### Point defects in crystals that contain gallium: outward shift of the neighbours, density of states near the Fermi level and maximum shift of a host atom

We calculated the outward shift of the neighbours, density of states near the Fermi level and maximum shift of a host atom of 8 point defects in crystals that contain gallium with PBE, using VASP 6.6.1, and the results are listed below.

```json
[
  {"crystal": "Ga2InBi3", "crystal structure": "P3m1", "defect": "Bi vacancy (next to 3 Ga and 1 In), cell of 23 atoms", "mean outward shift of neighbours (Å)": -0.772, "DOS within 0.4 eV of the Fermi level (states/eV per atom)": 0.4, "max. shift of a host atom (Å)": 3.228},
  {"crystal": "AlGaAsN", "crystal structure": "P3m1", "defect": "As vacancy, cell of 35 atoms", "mean outward shift of neighbours (Å)": -0.177, "DOS within 0.4 eV of the Fermi level (states/eV per atom)": 0.1, "max. shift of a host atom (Å)": 0.430},
  {"crystal": "Ga3Sb2As", "crystal structure": "P3m1", "defect": "Ga-on-Sb antisite (site 1 of 2), cell of 24 atoms", "mean outward shift of neighbours (Å)": -0.141, "DOS within 0.4 eV of the Fermi level (states/eV per atom)": 0.2, "max. shift of a host atom (Å)": 0.145},
  {"crystal": "LuGaFeO4", "crystal structure": "R3m", "defect": "Ga-on-Lu antisite, cell of 28 atoms", "mean outward shift of neighbours (Å)": -0.129, "DOS within 0.4 eV of the Fermi level (states/eV per atom)": 0.4, "max. shift of a host atom (Å)": 0.228},
  {"crystal": "TiGa3N4", "crystal structure": "Pm-3m", "defect": "N vacancy (next to 4 Ga and 2 Ti), cell of 31 atoms", "mean outward shift of neighbours (Å)": -0.119, "DOS within 0.4 eV of the Fermi level (states/eV per atom)": 0.3, "max. shift of a host atom (Å)": 0.283},
  {"crystal": "GaCu6Pt", "crystal structure": "P4/mmm", "defect": "Cu vacancy (next to 8 Cu and 4 Ga), cell of 31 atoms", "mean outward shift of neighbours (Å)": -0.025, "DOS within 0.4 eV of the Fermi level (states/eV per atom)": 0.3, "max. shift of a host atom (Å)": 0.042},
  {"crystal": "Zr2Ga", "crystal structure": "I4/mcm", "defect": "Ga-on-Zr antisite, cell of 24 atoms", "mean outward shift of neighbours (Å)": 0.016, "DOS within 0.4 eV of the Fermi level (states/eV per atom)": 1.0, "max. shift of a host atom (Å)": 0.077},
  {"crystal": "GaInAsN", "crystal structure": "R3m", "defect": "In-on-As antisite, cell of 28 atoms", "mean outward shift of neighbours (Å)": 0.117, "DOS within 0.4 eV of the Fermi level (states/eV per atom)": 0.2, "max. shift of a host atom (Å)": 0.201}
]
```

Crystals with a larger maximum shift of a host atom tend to have a smaller outward shift of the neighbours, though not in every case. The tendency does not hold for the N vacancy in TiGa3N4 and the Ga-on-Sb antisite in Ga3Sb2As. The maximum shift of a host atom of the N vacancy in TiGa3N4 is 0.283 Å and that of the Ga-on-Sb antisite in Ga3Sb2As is 0.145 Å, but the outward shift of the neighbours of the N vacancy in TiGa3N4 (-0.119 Å) is larger than that of the Ga-on-Sb antisite in Ga3Sb2As (-0.141 Å). Another exception is the In-on-As antisite in GaInAsN: it has a larger maximum shift of a host atom than the Cu vacancy in GaCu6Pt (0.201 Å versus 0.042 Å), but its outward shift of the neighbours is larger (0.117 Å versus -0.025 Å). The largest maximum shift of a host atom in the table belongs to the Bi vacancy in Ga2InBi3 (3.228 Å). The smallest maximum shift of a host atom belongs to the Cu vacancy in GaCu6Pt (0.042 Å).